### Calculated electron affinity, band gap and ionisation energy of films that contain oxygen

The table below lists the electron affinity, band gap and ionisation energy of 7 films that contain oxygen, all calculated with PBEsol in GPAW with local orbitals. The geometries used here come from an earlier relaxation with r2SCAN.

| crystal | crystal structure | film | electron affinity (eV) | band gap (eV) | ionisation energy (eV) |
|---|---|---|---|---|---|
| ScTaO4(100) | I-4m2 | 5.9 Å | 4.33 | 2.1 | 6.40 |
| SiO2(100) | I4_1/amd | 5.3 Å | 2.63 | 4.1 | 6.76 |
| Ba2YNbO6(110) | Fm-3m | 9.0 Å | 3.14 | 2.2 | 5.35 |
| Sb2O3(001) | Pccn | 5.4 Å | 5.31 | 0.3 | 5.64 |
| ScOF(010) | P2_1/c | 7.7 Å | 1.13 | 2.8 | 3.96 |
| BiVO4(001) | I4_1/a | 11.6 Å | 5.12 | 2.1 | 7.22 |
| Ta2O5(110) | C2/c | 9.1 Å | 3.82 | 2.9 | 6.71 |

The largest band gap in the table belongs to SiO2(100), at 4.1 eV, and the smallest to Sb2O3(001), at 0.3 eV. As a general trend, a crystal with a larger electron affinity tends to have a smaller band gap. The trend does not hold for SiO2(100) and ScOF(010). Although the electron affinity of SiO2(100) is larger (2.63 eV against 1.13 eV), its band gap of 4.1 eV is larger than the 2.8 eV of ScOF(010).